The following table gathers calculated mean nearest-neighbour distance, formation energy and density for 7 crystals that contain aluminium. The calculations were performed in UPET at the PET-OMAD-S level. The mean atomic mass depends only on the formula and is therefore not a calculated quantity.

```
crystal	structure	mean nearest-neighbour distance (Å)	mean atomic mass (u)	formation energy (eV/atom)	density (g/cm³)
TaAl	C2/m	2.7949	104	-0.1390	10.45
AlIn	Fd-3m	3.1103	71	0.1710	5.53
AlIn2Sb2As	P3m1	2.6782	96	-0.1155	5.22
Al2Ga3Sb3P2	R3m	2.4842	69	-0.2321	4.59
Al6Cu2Rh	P2/m	2.4903	44	-0.2656	4.50
Ti3Al5	P4/mmm	2.7527	35	-0.3941	3.70
AlGa2BP4	Pm	2.1667	38	-0.3053	3.51
```

Of the crystals in the table, AlIn has the highest formation energy, at 0.1710 eV/atom, and Ti3Al5 the lowest, at -0.3941 eV/atom. On the whole, crystals with a higher formation energy also have a higher mean atomic mass, though the tendency is not without exceptions. The tendency does not hold for AlIn and TaAl. Although the formation energy of AlIn is higher (0.1710 eV/atom as against -0.1390 eV/atom), its mean atomic mass of 71 u is lower than the 104 u of TaAl. These results do not show that all of the crystals can be made. Some of them have so far been described only on paper.